For 13 crystals of space group P3m1 that contain nitrogen, we calculated the density and mean nearest-neighbour distance. The calculations used PBE and were carried out in VASP. The calculations did not produce the mean atomic mass. It follows from the formula of each crystal.

```
crystal      density (g/cm³)  mean nearest-neighbour distance (Å)  mean atomic mass (u)
TaWN2                   13.0                                1.980                  98.2
CdGeSbN                  5.8                                2.178                  80.2
Zr4Ta2CN5                9.2                                2.282                  67.4
Ga5In3As4N4              5.7                                2.232                  65.5
Ga3SbN2                  5.9                                2.104                  59.8
AlSbAsN                  4.6                                2.187                  59.4
TaNb3V2N6                8.7                                2.176                  53.8
Ga3In3B2N8               6.0                                1.850                  43.0
Ti3Mo3CN5                7.1                                2.127                  42.8
CdSiN2                   5.6                                1.846                  42.1
B3As2N                   4.8                                1.842                  32.7
Al5InN6                  4.0                                1.918                  27.8
YAl7N8                   3.5                                1.926                  24.4
```

Zr4Ta2CN5 has the largest mean nearest-neighbour distance in the table. The smallest belongs to B3As2N. The mean atomic mass and the mean nearest-neighbour distance mostly move together. A higher mean atomic mass usually comes with a larger mean nearest-neighbour distance. Compare TaWN2 with AlSbAsN. The mean atomic mass is 98.2 u for TaWN2 and 59.4 u for AlSbAsN. The mean nearest-neighbour distance is 1.980 Å for TaWN2 and 2.187 Å for AlSbAsN. So TaWN2 has the higher mean atomic mass but the smaller mean nearest-neighbour distance. With PBE, crystals usually come out slightly too large. Their densities are then slightly too low.